The table lists the net spin moments per atom of 7 crystals of three elements, calculated with LDA (VWN) in FLEUR MaX-R8.1. The geometries used here come from relaxations with LDA. The mean atomic mass is not a calculated result. It follows from the formula.

\begin{tabular}{lrrr}
\hline
crystal & structure & mean atomic mass (u) & net moment per atom (μB) \\
\hline
Fe3Ni2Au3 & P2/m & 109 & 1.1 \\
MnCdTe2 & P-3m1 & 106 & 1.1 \\
Mn2AuPd & Heusler & 103 & 2.0 \\
SmGa2Pd2 & I4/mmm & 101 & 1.2 \\
Co3Ni3Pt2 & P-4m2 & 93 & 0.9 \\
MnCoSi & Pnma & 47 & 0.8 \\
TiNbO4 & P-4m2 & 34 & 0.1 \\
\hline
\end{tabular}

On the whole, the net spin moment per atom is larger where the mean atomic mass is higher. Compare Fe3Ni2Au3 with Mn2AuPd: the mean atomic mass is 109 u and 103 u respectively, so Fe3Ni2Au3 has the higher mean atomic mass, yet its net spin moment per atom is smaller (1.1 μB against 2.0 μB). For the 3 crystals that contain manganese, the mean net spin moment per atom is 1.3 μB. The remaining crystals give 0.8 μB.